The following table gives the minimum direct gap and ionisation energy for 10 films with (11-20) faces. These values come from rev-vdW-DF2 calculations carried out in CP2K 2026.2. The crystal structures had been relaxed with PBEsol before these calculations.

```
crystal           crystal structure             film  minimum direct gap (eV)  ionisation energy (eV)
Ga3AlN4(11-20)                 P3m1            4.7 Å                    1.385                    5.74
Pb3SeS2(11-20)                P-3m1            8.4 Å                    1.240                    4.59
Zn3CdHgS5(11-20)                R3m            3.9 Å                    2.173                    5.97
ZnSnSbAs(11-20)                 R3m           10.6 Å                    0.413                    4.91
SiGe3Sn2(11-20)                P3m1  6.3 Å, H-capped                    1.506                    4.83
Al2GaAs2P(11-20)               P3m1            4.0 Å                    2.076                    5.78
Cd2SeS(11-20)                   R3m            6.3 Å                    1.580                    5.85
In5As2P3(11-20)                 R3m            8.4 Å                    1.059                    5.24
NaTaO3(11-20)                   R3c            8.2 Å                    2.916                    6.77
CdHgTeSe(11-20)                 R3m            8.9 Å                    0.782                    5.31
```

Where the ionisation energy is higher, the minimum direct gap is usually larger too. The trend does not hold for CdHgTeSe(11-20) and SiGe3Sn2(11-20). Although the ionisation energy of CdHgTeSe(11-20) is higher (5.31 eV compared with 4.83 eV), its minimum direct gap is smaller, at 0.782 eV against 1.506 eV. ZnSnSbAs(11-20) and Pb3SeS2(11-20) likewise do not follow the tendency. The ionisation energy is higher for ZnSnSbAs(11-20) (4.91 eV) than for Pb3SeS2(11-20) (4.59 eV), whereas the minimum direct gap is smaller for ZnSnSbAs(11-20) (0.413 eV) than for Pb3SeS2(11-20) (1.240 eV). Although their ionisation energy is almost equal, at 4.91 eV for ZnSnSbAs(11-20) and 4.83 eV for SiGe3Sn2(11-20), the two differ clearly in minimum direct gap: 0.413 eV against 1.506 eV.